Computed density of states near the Fermi level, Fermi velocity and volume per atom for crystals of space group Pmmm

Below are RPBE values of density of states near the Fermi level, Fermi velocity and volume per atom for 9 crystals of space group Pmmm, all calculated with SIESTA 5.4.2.

```
crystal   DOS within 0.2 eV of the Fermi level (states/eV per atom)  mean Fermi velocity (×10⁵ m/s)  volume per atom (Å³)
TiTaPtRu                                                      1.028                            4.07                16.064
TaCoIrRu                                                      0.895                            3.70                14.299
NbCoIrRu                                                      0.887                            3.85                14.277
ZrNbSi2                                                       0.580                            5.15                17.285
CoIrRuW                                                       0.579                            4.35                13.862
ZrTiSi2                                                       0.538                            4.12                16.775
ZrTaSi2                                                       0.523                            5.72                17.239
ZrHfSi2                                                       0.453                            4.16                18.431
AlInBi2                                                       0.452                            9.62                29.648
```

Across the table, a larger volume per atom generally occurs with a lower density of states near the Fermi level. Exceptions exist. One is TiTaPtRu, whose volume per atom of 16.064 Å³ is larger than the 13.862 Å³ of CoIrRuW, while its density of states near the Fermi level of 1.028 states/eV per atom is higher than the 0.579 states/eV per atom of CoIrRuW. For the 4 crystals that contain ruthenium, the mean volume per atom comes to 14.625 Å³. The other crystals average 19.876 Å³.